The following table holds the Debye temperature, longitudinal speed of sound, mean nearest-neighbour distance and elastic constant C33 of 6 crystals of four elements. The values come from calculations in LAMMPS with Stillinger-Weber.

```json
[
  {"crystal": "ZnCd2SeS2", "structure": "P3m1", "elastic Debye temperature (K)": 309.15, "longitudinal speed of sound (km/s)": 4.856, "mean nearest-neighbour distance (Å)": 2.4821, "C33 (GPa)": 124.12},
  {"crystal": "ZnCd3Se3S", "structure": "R3m", "elastic Debye temperature (K)": 278.10, "longitudinal speed of sound (km/s)": 4.372, "mean nearest-neighbour distance (Å)": 2.4880, "C33 (GPa)": 114.00},
  {"crystal": "Zn2Cd4Se5S", "structure": "P3m1", "elastic Debye temperature (K)": 271.11, "longitudinal speed of sound (km/s)": 4.305, "mean nearest-neighbour distance (Å)": 2.5123, "C33 (GPa)": 99.96},
  {"crystal": "Zn2HgTe2S", "structure": "P3m1", "elastic Debye temperature (K)": 210.17, "longitudinal speed of sound (km/s)": 3.906, "mean nearest-neighbour distance (Å)": 2.5610, "C33 (GPa)": 98.28},
  {"crystal": "Zn2CdHg3Se6", "structure": "P3m1", "elastic Debye temperature (K)": 203.14, "longitudinal speed of sound (km/s)": 3.532, "mean nearest-neighbour distance (Å)": 2.5341, "C33 (GPa)": 86.08},
  {"crystal": "ZnCdHgTe3", "structure": "P3m1", "elastic Debye temperature (K)": 174.62, "longitudinal speed of sound (km/s)": 3.274, "mean nearest-neighbour distance (Å)": 2.7147, "C33 (GPa)": 70.63}
]
```

The longitudinal speed of sound and the mean nearest-neighbour distance tend to move in opposite directions: where the longitudinal speed of sound is higher, the mean nearest-neighbour distance is mostly smaller. Compared with Zn2CdHg3Se6, Zn2HgTe2S has a higher longitudinal speed of sound (3.906 km/s against 3.532 km/s) but a mean nearest-neighbour distance that is larger (2.5610 Å against 2.5341 Å). This pair runs against the tendency. Of all entries, ZnCdHgTe3 has the largest mean nearest-neighbour distance (2.7147 Å) and ZnCd2SeS2 the smallest mean nearest-neighbour distance (2.4821 Å).